Below are 6 crystals with the zinc-blende structure with their band gaps. We computed them with PBE+SOC, using FLEUR. All crystal structures had been relaxed with PBEsol before these calculations. The mean atomic mass was not computed. It is taken from each formula.

\begin{tabular}{lrr}
\hline
crystal & band gap (eV) & mean atomic mass (u) \\
\hline
CdSe & 0.480 & 95.69 \\
ZnTe & 1.045 & 96.49 \\
CdS & 1.129 & 72.23 \\
GeC & 1.624 & 42.32 \\
BeS & 3.067 & 20.54 \\
CdTe & 0.465 & 120.00 \\
\hline
\end{tabular}

Crystals with a higher mean atomic mass mostly have a smaller band gap. Compare ZnTe and CdSe. ZnTe has a higher mean atomic mass (96.49 u, against 95.69 u for CdSe), but a larger band gap (1.045 eV, against 0.480 eV).

Going down the group gives a steady fall in band gap: CdS 1.129 eV, CdSe 0.480 eV, CdTe 0.465 eV. In band gap, CdTe sits at the bottom with 0.465 eV. BeS sits at the top with 3.067 eV.